**Films that contain silicon: mean nearest-neighbour distance, density of states near the Fermi level and surface energy**

The values of mean nearest-neighbour distance, density of states near the Fermi level and surface energy in the table come from PBE calculations in VASP on 7 films that contain silicon.

| crystal | crystal structure | film | mean nearest-neighbour distance (Å) | DOS within 0.2 eV of the Fermi level (states/eV per atom) | surface energy (J/m²) |
|---|---|---|---|---|---|
| CdSiAs2(11-20) | R3m | 6.2 Å | 2.433 | 0.617 | 0.258 |
| Ni2SiGe(100) | P2_1 | 9.3 Å | 2.353 | 0.406 | 0.572 |
| CoNiSi4(100) | C2/m | 12.4 Å | 2.302 | 0.266 | 1.298 |
| SiC(010) | Cm | 5.6 Å | 1.688 | 0.259 | 1.372 |
| PtSi(010) | Pnma | 5.4 Å | 2.396 | 0.407 | 1.391 |
| CoNiMoSi6(100) | I4mm | 3.6 Å | 2.321 | 0.608 | 1.417 |
| WMoSi4(100) | Cmmm | 9.1 Å | 2.542 | 0.485 | 2.217 |

Sorting by the mean nearest-neighbour distance leaves the surface energy without any clear pattern. A mean nearest-neighbour distance of 2.353 Å for Ni2SiGe(100) and 2.321 Å for CoNiMoSi6(100) puts the two close together, but the surface energy sets them apart: 0.572 J/m² against 1.417 J/m².